The bulk modulus and volume per atom of 8 crystals of space group P-6m2 were computed in the unnamed plane-wave code at the PBEsol level and are listed here.

\begin{tabular}{lrr}
\hline
crystal & bulk modulus (GPa) & volume per atom (Å³) \\
\hline
Ti3CrN4 & 295.50 & 9.1 \\
Ti5C2N3 & 255.38 & 9.9 \\
NbVRuC & 262.75 & 12.3 \\
RhRu3 & 333.06 & 13.4 \\
TaAlMoC & 202.12 & 13.6 \\
Mg7Cd & 39.90 & 21.9 \\
K2ZnHgAs2 & 31.57 & 27.9 \\
K2ZnCdSb2 & 24.78 & 32.3 \\
\hline
\end{tabular}

As the bulk modulus increases, the volume per atom mostly decreases. Compare RhRu3 with Ti5C2N3: the bulk modulus is 333.06 GPa against 255.38 GPa, while the volume per atom is 13.4 Å³ against 9.9 Å³, so RhRu3 has the larger volume per atom despite the higher bulk modulus.